Values of minimum direct gaps for 13 crystals that contain arsenic. They were calculated in VASP 6.6.1 with G0W0@PBEsol. Before these calculations, all structures had been relaxed with PBEsol. The mean atomic mass is not a calculated result. It follows from the formula.

```
crystal   structure  minimum direct gap (eV)  mean atomic mass (u)
In3AsP2        P3m1                    0.637                  80.2
FeAs2          Pnnm                    0.643                  68.6
Tl3AsSe3        R3m                    0.700                 132.1
GaInAsP        Pmm2                    0.946                  72.6
GaInAsP         R3m                    1.050                  72.6
AlGaSbAs        R3m                    1.108                  73.3
GaAlAs2       P-4m2                    1.752                  61.6
Ga2AsP       Pmn2_1                    1.781                  61.3
Ga2AsP          R3m                    1.786                  61.3
K3Li3AsP        R3m                    1.947                  30.5
Ga4AsP3       P-4m2                    1.971                  55.8
Al2AsP          R3m                    2.919                  40.0
Li3As         Fm-3m                    3.281                  23.9
```

Li3As has the largest minimum direct gap in the table, 3.281 eV. In3AsP2 has the smallest minimum direct gap, 0.637 eV. There is a tendency here. Crystals with a larger minimum direct gap usually have a lower mean atomic mass. An example that breaks the trend is AlGaSbAs, whose minimum direct gap of 1.108 eV is larger than the 0.643 eV of FeAs2, but whose mean atomic mass of 73.3 u is higher than the 68.6 u of FeAs2. Makeability is not shown here. Some entries are crystals that exist only on paper.